## Density of states near the Fermi level and maximum atomic spin moment calculated for films with (10-10) faces

The density of states near the Fermi level and maximum atomic spin moment of 10 films with (10-10) faces, calculated at the LDA level with SIESTA, are listed in the table.

| crystal | crystal structure | film | DOS within 0.2 eV of the Fermi level (states/eV per atom) | max. spin moment of an atom (μB) |
|---|---|---|---|---|
| VP(10-10) | NiAs type | 10.9 Å | 0.84 | 0.00 |
| NiPd(10-10) | – | 9 Å, Ni at the surface | 1.94 | 0.77 |
| CrPtSbP(10-10) | – | 7 Å, P at the surface | 0.61 | 3.00 |
| CrPtSbAs(10-10) | – | 7 Å, As at the surface | 0.54 | 3.10 |
| CrPtSb2(10-10) | – | 7 Å, Sb at the surface | 0.51 | 3.11 |
| CrPtBiSb(10-10) | – | 7 Å, Bi at the surface | 0.55 | 3.13 |
| CrTe(10-10) | – | 10 Å, Te at the surface | 0.63 | 3.58 |
| Cr3Te2S(10-10) | – | 10 Å, S at the surface | 0.72 | 3.62 |
| MnPdGe(10-10) | P-62m | 4.0 Å | 0.65 | 3.64 |
| Cr3Te2Se(10-10) | – | 10 Å, Se at the surface | 0.68 | 3.64 |

The upper end of the density of states near the Fermi level range is occupied by NiPd(10-10) (1.94 states/eV per atom) and the lower end by CrPtSb2(10-10) (0.51 states/eV per atom). Within this table, the density of states near the Fermi level shows no systematic dependence on the maximum atomic spin moment. For the 7 crystals that contain chromium, the density of states near the Fermi level averages 0.61 states/eV per atom, against 1.14 states/eV per atom for all other entries.